How crystals of space group Immm compare in mean nearest-neighbour distance and formation energy

The mean nearest-neighbour distance and formation energy shown for these 8 crystals of space group Immm are calculated values, obtained with SevenNet-0 in SevenNet.

```
crystal,mean nearest-neighbour distance (Å),formation energy (eV/atom)
SrLa3Bi2,3.367,-0.6868
Co2NiSi6,2.317,-0.4559
Li2Ag2SO,2.124,-0.8247
ZrTi3O8,1.978,-3.1064
TiRu2GeO8,1.943,-1.6104
HfSiSn2O8,1.925,-2.3052
SiGe3O8,1.854,-1.8844
Si3GeO8,1.788,-2.3771
```

At the top stands SrLa3Bi2, whose mean nearest-neighbour distance of 3.367 Å is the largest in the table. At the other end lies Si3GeO8, at 1.788 Å. Where the formation energy is higher, the mean nearest-neighbour distance is usually larger too. One pair that goes against it is SiGe3O8 and ZrTi3O8. Although SiGe3O8 has the higher formation energy, -1.8844 eV/atom compared with -3.1064 eV/atom, its mean nearest-neighbour distance of 1.854 Å is smaller than the 1.978 Å of ZrTi3O8.